The following table contains calculated volume per atom and band gap for 7 crystals of space group C2/m. The calculations were done with r2SCAN+D3(BJ) in the unnamed plane-wave code. The column with the mean atomic mass is determined by the formula of each crystal rather than by the calculations.

| crystal | volume per atom (Å³) | band gap (eV) | mean atomic mass (u) |
|---|---|---|---|
| Sb2As2Te3Se2S | 27.441 | 0.274 | 97 |
| Zr3Se2S4 | 23.722 | 0.949 | 62 |
| CuCl2 | 21.360 | 0.683 | 45 |
| Nb2PdSe2S4 | 20.122 | 0.000 | 64 |
| Ba2LaNbO6 | 16.042 | 3.613 | 60 |
| YAl4N5 | 9.681 | 2.279 | 27 |
| Si3GeO8 | 8.093 | 4.999 | 24 |

In this set, the volume per atom is largest for Sb2As2Te3Se2S and smallest for Si3GeO8. There is a general tendency for the mean atomic mass to be higher when the volume per atom is larger.

For Zr3Se2S4 and Nb2PdSe2S4, the trend is reversed: Zr3Se2S4 has the larger volume per atom of the two (23.722 Å³ and 20.122 Å³), but the mean atomic mass of Zr3Se2S4 (62 u) is lower than that of Nb2PdSe2S4 (64 u). The 3 crystals that contain sulfur have a mean volume per atom of 23.762 Å³, compared with 13.794 Å³ for the others.